**Calculated surface energy and mean nearest-neighbour distance of films with (11-20) faces**

Calculations with PET-MAD-S 1.6, carried out in UPET, gave the surface energy and mean nearest-neighbour distance of 8 films with (11-20) faces shown in the table.

\begin{tabular}{lrrrr}
\hline
crystal & crystal structure & film & surface energy (J/m²) & mean nearest-neighbour distance (Å) \\
\hline
AlInSbAs(11-20) & R3m & 7.8 Å & 0.4 & 2.616 \\
Al3Ga2As5(11-20) & R3m & 4.1 Å & 0.6 & 2.394 \\
SiGe2C(11-20) & P3m1 & 7.0 Å & 0.7 & 2.077 \\
GaBP2(11-20) & P3m1 & 5.3 Å & 0.8 & 2.021 \\
CuAuSn2(11-20) & P-3m1 & 8.5 Å & 0.9 & 2.651 \\
ZnSiN2(11-20) & P3m1 & 13.8 Å & 1.1 & 1.761 \\
MoP(11-20) & WC type & 8.0 Å & 2.6 & 2.404 \\
HfTiC2(11-20) & R-3m & 4.7 Å & 4.0 & 2.168 \\
\hline
\end{tabular}

A comparison of the surface energy with the mean nearest-neighbour distance revealed no systematic connection for these crystals. Among these crystals, the mean nearest-neighbour distance reached its maximum of 2.651 Å for CuAuSn2(11-20) and its minimum of 1.761 Å for ZnSiN2(11-20).